Work function and density of states near the Fermi level of films with (11-20) faces

This update covers 15 films with (11-20) faces, with the work function and density of states near the Fermi level of each calculated with PBE in SIESTA 5.4.2. The crystal structures were relaxed beforehand with PBEsol.

| crystal | crystal structure | film | work function (eV) | DOS within 0.2 eV of the Fermi level (states/eV per atom) |
|---|---|---|---|---|
| CoPt(11-20) | WC type | 9.4 Å | 4.5 | 1.2 |
| FeNi(11-20) | R-3m | 6.2 Å | 3.8 | 1.0 |
| CoCu(11-20) | WC type | 8.6 Å | 4.2 | 1.0 |
| Ti4HgPbC2(11-20) | P-6m2 | 7.8 Å | 3.1 | 0.8 |
| WN(11-20) | WC type | 4.3 Å | 4.1 | 0.7 |
| In2Ni2Au(11-20) | P3m1 | 6.4 Å | 4.3 | 0.6 |
| TaNbP2(11-20) | P-6m2 | 6.6 Å | 3.8 | 0.6 |
| TaNb3N4(11-20) | P-6m2 | 7.4 Å | 3.7 | 0.5 |
| HfMoN2(11-20) | P-6m2 | 8.8 Å | 3.6 | 0.4 |
| Co3Ni5Ru2Si20(11-20) | – | 9 Å, Ru at the surface | 4.8 | 0.4 |
| Ti3WC4(11-20) | R-3m | 7.6 Å | 3.7 | 0.4 |
| NiPdSi4(11-20) | R-3m | 3.9 Å | 4.4 | 0.4 |
| Ta2BP(11-20) | R-3m | 10.0 Å | 4.2 | 0.4 |
| TaSiC2(11-20) | P3m1 | 8.0 Å | 3.9 | 0.2 |
| AlB2(11-20) | P6/mmm | 6.0 Å | 4.8 | 0.2 |

The mean work function is 3.6 eV among the 3 crystals that contain carbon and 4.2 eV among those that don't. Across these crystals, the work function does not follow the density of states near the Fermi level in any obvious direction.